# Computed gap between filled and empty levels and maximum shift of a host atom of point defects in crystals that contain oxygen

Calculations with r2SCAN in VASP supplied the gap between filled and empty levels and maximum shift of a host atom shown for the 18 point defects in crystals that contain oxygen in this table.

```
crystal     crystal structure                                             defect  gap between filled and empty levels (eV)  max. shift of a host atom (Å)
LiBO2                  P2_1/c          O vacancy (3-fold site), cell of 31 atoms                                     4.170                          0.631
ZrHf2GeO8                P2/m                Zr-on-Hf antisite, cell of 24 atoms                                     3.154                          0.026
HfSn3O8                  Pmmm          O vacancy (site 2 of 4), cell of 23 atoms                                     1.259                          0.079
Ba2ZnWO6                Fm-3m                        O vacancy, cell of 29 atoms                                     1.061                          0.654
Rh2O3                    R-3c                   O interstitial, cell of 41 atoms                                     0.945                          0.728
MgTiO3                   C2/m          O vacancy (site 2 of 3), cell of 29 atoms                                     0.886                          0.176
LaYO3                    P2/m                       La vacancy, cell of 29 atoms                                     0.785                          1.799
MgZn2Cd3O6               P3m1  Zn-on-Cd antisite (site 3 of 3), cell of 48 atoms                                     0.504                          0.283
Ga2CdO4                spinel                       Cd vacancy, cell of 27 atoms                                     0.257                          0.093
Bi2S2O                      –                 O vacancy, sheet, cell of 19 atoms                                     0.185                          0.284
MgO                  wurtzite                  Li interstitial, cell of 49 atoms                                     0.000                          0.216
LiNbO3                    R3c                Nb-on-Li antisite, cell of 40 atoms                                     0.000                          0.131
KTaO3        cubic perovskite                        K vacancy, cell of 39 atoms                                     0.000                          0.028
LaZnSbO                P4/nmm                       Sb vacancy, cell of 31 atoms                                     0.000                          0.337
Rb3TaO8                 I-42m        Rb vacancy (12-fold site), cell of 23 atoms                                     0.000                          0.116
In2O3                     R3m          O vacancy (site 3 of 3), cell of 34 atoms                                     0.000                          0.266
BaSr2Ti3O9              P-3m1         Ti vacancy (site 1 of 2), cell of 29 atoms                                     0.000                          0.229
LiRuBi2O6                  R3         Bi vacancy (site 1 of 2), cell of 29 atoms                                     0.000                          0.719
```

The maximum shift of a host atom and the gap between filled and empty levels show no clear relation in this table. At 1.799 Å, the maximum shift of a host atom of the La vacancy in LaYO3 is the largest listed, whereas that of the Zr-on-Hf antisite in ZrHf2GeO8, at 0.026 Å, is the smallest.